We ran PBE+D3(BJ) calculations in GPAW for 18 crystals of space group P-6m2 that contain sulfur. The table shows the resulting density and lattice parameter a. Mean atomic masses were not calculated. They were taken from the formulas.

| crystal | mean atomic mass (u) | density (g/cm³) | a (Å) |
|---|---|---|---|
| Ca2SeS | 47.80 | 2.705 | 4.8627 |
| ZrW3Se4S4 | 90.57 | 7.764 | 3.2759 |
| ZrMoS4 | 52.57 | 4.532 | 3.3346 |
| ZrTaS4 | 66.74 | 5.518 | 3.4107 |
| TiMoS4 | 45.34 | 4.246 | 3.2186 |
| TiTaS4 | 59.51 | 5.324 | 3.3038 |
| HfMoS4 | 67.11 | 5.791 | 3.3291 |
| VSnSe2S2 | 65.29 | 5.469 | 3.4573 |
| HfSeS | 96.51 | 7.039 | 3.5713 |
| Nb3WS8 | 59.92 | 5.421 | 3.2618 |
| NbWMo2S8 | 60.43 | 5.705 | 3.1863 |
| W2MoSnS8 | 69.90 | 6.308 | 3.2560 |
| NbMoS4 | 52.85 | 4.899 | 3.2234 |
| Nb2ReWS8 | 67.70 | 6.317 | 3.2367 |
| GaAuSeS | 94.43 | 6.396 | 3.8868 |
| ReMo3S8 | 60.88 | 5.907 | 3.1450 |
| W2SeS3 | 90.47 | 8.362 | 3.1827 |
| WSnS4 | 71.80 | 6.122 | 3.3590 |

In these crystals, lattice parameter a and mean atomic mass do not appear to be related in any clear way.